**Calculation of distance to the site's neighbours and maximum atomic spin moment for point defects in crystals that contain lanthanum**

The table lists the distance to the site's neighbours and maximum atomic spin moment of 13 point defects in crystals that contain lanthanum, as calculated at the PBEsol level with VASP 6.6.1.

```
crystal     crystal structure                      defect  mean distance to neighbours (Å)  max. spin moment of an atom (μB)
LaFeBi2O6                  R3  Mg-doped, cell of 40 atoms                           2.1798                              3.92
La3FeO6                Cmc2_1                     4.17% N                           1.7349                              3.74
KLaO2                    R-3m  Cr-doped, cell of 28 atoms                           2.1183                              2.79
LaFeNi4                 P-6m2                    8.33% Co                           2.4290                              2.52
LaTaO4                 Cmc2_1  Ru-doped, cell of 24 atoms                           1.9499                              1.85
LaCrGe3              P6_3/mmc                     16.7% W                           2.5587                              1.61
La2AlFeO6                 R-3  Ni-doped, cell of 40 atoms                           2.0006                              1.54
LaAlO3                   R-3c  Pd-doped, cell of 40 atoms                           2.0431                              0.56
La2Br3Cl3                  Pm                    16.7% Se                           3.3275                              0.45
LaFe4Sb12                Im-3                    12.5% Ru                           2.5915                              0.32
LaYO3                    P3m1  Zr-doped, cell of 30 atoms                           2.0527                              0.16
La2Si3N4O3            P-42_1m                     8.33% B                           1.5935                              0.14
La3ScO6                  Amm2                     8.33% F                           2.6896                              0.11
```

Among the crystals listed, the distance to the site's neighbours is largest for La2Br3Cl3 with 16.7% Se, at 3.3275 Å, and smallest for La2Si3N4O3 with 8.33% B, at 1.5935 Å. No systematic dependence of the distance to the site's neighbours on the maximum atomic spin moment can be discerned from these data. The mean distance to the site's neighbours is 2.0403 Å for the 9 crystals that contain oxygen and 2.7267 Å for those that do not.